The table gives net spin moment per atom and degree of spin polarisation near the Fermi level for 7 crystals of two elements, calculated with PBE in CP2K 2026.2. Mean atomic mass is taken from the formula rather than calculated.

```
crystal	mean atomic mass (u)	net moment per atom (μB)	degree of spin polarisation (%)
MnGe2 (I4/mcm)	67	0.6	22
La2Co3 (Cmce)	91	0.5	26
CrSi (CsCl type)	40	0.9	41
NiPt (P4/mmm)	127	0.6	60
CoAg (Cmmm)	83	0.9	70
FeRh (CsCl type)	79	2.2	81
FePd (CsCl type)	81	1.7	82
```

The lowest degree of spin polarisation near the Fermi level is that of MnGe2, 22 %. The highest is that of FePd, 82 %. On the whole, the net spin moment per atom is larger where the degree of spin polarisation near the Fermi level is higher. La2Co3 and MnGe2 are an exception. The degree of spin polarisation near the Fermi level of La2Co3, 26 %, exceeds that of MnGe2, 22 %, yet the net spin moment per atom of La2Co3 is smaller: 0.5 μB against 0.6 μB.